The table holds calculated net spin moment per atom and density of states near the Fermi level of 15 films with (001) faces. Method: r2SCAN. Program: VASP. The crystal structures were relaxed beforehand with PBEsol, a different method.

```
crystal        crystal structure    film  net moment per atom (μB)  DOS within 0.2 eV of the Fermi level (states/eV per atom)
V4GaS8(001)                F-43m  14.4 Å                      0.38                                                       0.13
Ti2CrN3(001)                Immm  13.2 Å                      0.39                                                       0.33
RbFeS2(001)                 C2/c   7.2 Å                      0.75                                                       0.35
CrSb2(001)                  Pnnm   6.3 Å                      1.18                                                       0.45
FeB(001)                    Cmcm   7.4 Å                      0.91                                                       0.51
MgMnGe(001)               P4/nmm  19.3 Å                      0.86                                                       0.51
MnSi(001)                  P2_13   6.7 Å                      1.11                                                       0.54
Fe2CoPt(001)                Cmcm   8.1 Å                      2.07                                                       0.62
MnFe2(001)                I4/mmm   5.3 Å                      2.97                                                       0.70
FeNi(001)                   C2/m   4.3 Å                      1.87                                                       0.81
Co2NiCu2(001)               Immm  18.6 Å                      0.85                                                       0.82
Co3Ni2(001)                 C2/m  11.6 Å                      1.39                                                       0.89
NiCu(001)                   C2/m   8.5 Å                      0.25                                                       0.93
CoRu3(001)                  C2/m   9.1 Å                      0.61                                                       1.07
Ni5Pd(001)                  P2/m  12.2 Å                      0.70                                                       1.20
```

The net spin moment per atom varies without clear relation to the density of states near the Fermi level.